Using SevenNet, the surface energy and mean nearest-neighbour distance were calculated at the SevenNet-l3i5 level for 10 films that contain ruthenium, and the values are summarised in the following table.

| crystal | crystal structure | film | surface energy (J/m²) | mean nearest-neighbour distance (Å) |
|---|---|---|---|---|
| CoNiRuGe6(110) | Imm2 | 9.8 Å | 0.8 | 2.43 |
| Al4CoNiRu2(100) | I4/mmm | 4.2 Å | 2.0 | 2.44 |
| CoRu(10-10) | P-3m1 | 9.2 Å | 3.3 | 2.47 |
| LaRu2Si2(101) | I4/mmm | 7.8 Å | 1.9 | 2.50 |
| Al2Ru(100) | Fddd | 10.6 Å | 1.9 | 2.50 |
| CoNiRu2(110) | Pmmm | 8.4 Å | 2.1 | 2.52 |
| Co2Ru(0001) | CdI2 type | 12.2 Å | 3.7 | 2.55 |
| NiRu(101) | P4/mmm | 12.7 Å | 1.9 | 2.55 |
| PtRu2(110) | C2/m | 10.4 Å | 2.4 | 2.57 |
| ZnRu2Ge(110) | P4/mmm | 6.3 Å | 1.7 | 2.59 |

Of the crystals considered, Co2Ru(0001) has the highest surface energy, at 3.7 J/m², whereas CoNiRuGe6(110), at 0.8 J/m², has the lowest. The surface energy gives no useful indication of the mean nearest-neighbour distance for the crystals listed here. The 4 crystals that contain nickel have a mean surface energy of 1.7 J/m², compared with 2.5 J/m² for the remainder.